Mean nearest-neighbour distance and bulk modulus of crystals of space group C2/m from calculation

We calculated the mean nearest-neighbour distance and bulk modulus of 8 crystals of space group C2/m with PET-MAD-S 1.6, using UPET, and collect the results in the table below.

```
crystal      mean nearest-neighbour distance (Å)  bulk modulus (GPa)
Rb2CaHfSe4                                  2.90                  40
Sr3CdF8                                     2.41                  81
TaMoAs3                                     2.53                 108
Sr2Ta2GaIr4                                 2.67                 109
HfWSi4                                      2.63                 149
Sc3AlGa2N6                                  2.06                 212
Zr2Hf3N5                                    2.25                 219
Ta2Nb2Mo2C3                                 2.15                 234
```

In general, the bulk modulus decreases as the mean nearest-neighbour distance increases, so that a larger mean nearest-neighbour distance mostly goes with a lower bulk modulus. Comparing Sr2Ta2GaIr4 and Sr3CdF8 shows a deviation from this behaviour, since Sr2Ta2GaIr4 combines a larger mean nearest-neighbour distance (2.67 Å against 2.41 Å) with a bulk modulus that is higher (109 GPa against 81 GPa).

Whether all of these crystals can actually be made is not something these calculations can show, and some are known only on paper.